### Computed density, mean nearest-neighbour distance and band gap for crystals of two elements

The table lists the density, mean nearest-neighbour distance and band gap of 11 crystals of two elements, calculated with rev-vdW-DF2 in Quantum ESPRESSO 7.5. The mean atomic mass followed directly from the chemical formula.

| crystal | structure | density (g/cm³) | mean nearest-neighbour distance (Å) | mean atomic mass (u) | band gap (eV) |
|---|---|---|---|---|---|
| GaSb | P4/nmm | 6.70 | 3.074 | 95.74 | 0.000 |
| AlSe | P-6m2 | 3.49 | 2.468 | 52.98 | 1.233 |
| As2S3 | P2_1/c | 3.56 | 2.295 | 49.20 | 1.578 |
| BN | Fmm2 | 2.29 | 1.450 | 12.41 | 3.389 |
| SnTe2 | CdI2 type | 6.63 | 3.070 | 124.64 | 0.000 |
| ScN | zinc blende | 3.40 | 2.108 | 29.48 | 2.381 |
| InSe | R3m | 5.38 | 2.671 | 96.90 | 0.162 |
| Se2C | CdI2 type | 5.67 | 2.260 | 56.65 | 0.000 |
| BiTe | rock salt | 8.29 | 3.231 | 168.29 | 0.000 |
| SnS | P6_3mc | 4.74 | 2.695 | 75.38 | 0.000 |
| PbSe | zinc blende | 5.93 | 2.963 | 143.09 | 0.513 |

As a tendency, crystals with a higher density showed a smaller band gap. A counterexample was PbSe compared with SnS. Its density of 5.93 g/cm³ exceeded the 4.74 g/cm³ of SnS, but its band gap of 0.513 eV was larger than the 0.000 eV of SnS.